Here we collect ionisation energy, minimum direct gap and electron affinity of 6 films that contain selenium, each value calculated with PBEsol+D3(BJ) using SIESTA.

| crystal | crystal structure | film | ionisation energy (eV) | minimum direct gap (eV) | electron affinity (eV) |
|---|---|---|---|---|---|
| ZnCdSe2(11-20) | R3m | 8.3 Å | 5.761 | 1.8 | 3.952 |
| ZnSe(110) | zinc blende | 8.0 Å | 5.858 | 2.1 | 3.730 |
| Zn3SeS2(100) | Imm2 | 9.6 Å | 6.019 | 2.5 | 3.558 |
| La3Ga3Se2O7(100) | – | 8 Å, Se at the surface | 5.817 | 0.9 | 4.874 |
| Cd2TeSe(100) | Pmn2_1 | 6.7 Å | 5.636 | 1.9 | 3.702 |
| Li2Se(111) | antifluorite | 3.4 Å | 4.333 | 3.4 | 0.967 |

For the minimum direct gap, Li2Se(111) leads the table with 3.4 eV, and La3Ga3Se2O7(100) comes last with 0.9 eV. We see a general tendency for a larger minimum direct gap to go with a smaller electron affinity. Compare ZnSe(110) with Cd2TeSe(100): the minimum direct gap of ZnSe(110) is larger (2.1 eV against 1.9 eV), and still its electron affinity is larger, at 3.730 eV against 3.702 eV.